## Crystals of four elements and their band gap, minimum optical phonon frequency and net spin moment per atom

This covers 6 crystals of four elements. For each one the table gives band gap, minimum optical phonon frequency and net spin moment per atom, calculated with PBEsol in the unnamed plane-wave code.

```
crystal,structure,band gap (eV),min. optical phonon at Γ (cm⁻¹),net moment per atom (μB)
LaMnPO,P4/nmm,0.0,77.65,0.32
TiMnCo4Si2,P4/nmm,0.0,118.91,0.87
InNi2PO6,R3,0.9,147.00,0.00
La2TiFeO6,Fm-3m,0.0,-221.01,0.40
Sr2VReS6,Fm-3m,0.0,-139.34,0.01
Ca2LaRuO6,R-3,0.3,129.09,0.30
```

Crystals with a larger band gap mostly have a higher minimum optical phonon frequency as well. It's a tendency, not a rule. InNi2PO6 has the highest minimum optical phonon frequency, at 147.00 cm⁻¹. La2TiFeO6 has the lowest, at −221.01 cm⁻¹.

A minus sign in the phonon table marks an imaginary frequency. Where you see one, the structure is not stable as given. Keep in mind that some of these crystals exist only on paper. The calculations do not tell us whether all of them can be made.